We calculated the shear modulus, elastic constant C11, bulk modulus and Fermi velocity of 9 crystals that contain indium with PBEsol as implemented in CP2K, and the table that follows reports the values obtained.

| crystal | structure | shear modulus (GPa) | C11 (GPa) | bulk modulus (GPa) | mean Fermi velocity (×10⁵ m/s) |
|---|---|---|---|---|---|
| In2AsN | P-4m2 | 24.9 | 113.6 | 81 | 2.9 |
| In2Pt | antifluorite | 30.4 | 146.0 | 109 | 11.3 |
| InAs | rock salt | 28.3 | 148.3 | 70 | 8.5 |
| LaIn | CsCl type | 21.6 | 65.6 | 54 | 3.3 |
| InCd3 | Cu3Au type | 5.8 | 80.2 | 53 | 14.4 |
| In2Au | antifluorite | 22.9 | 98.4 | 73 | 11.2 |
| Li2InCd | F-43m | 23.8 | 54.1 | 42 | 11.1 |
| InP | rock salt | 40.8 | 169.4 | 83 | 7.5 |
| YIn | CsCl type | 23.1 | 73.1 | 64 | 4.3 |

Comparing the shear modulus with the Fermi velocity, we find no consistent pattern in these data.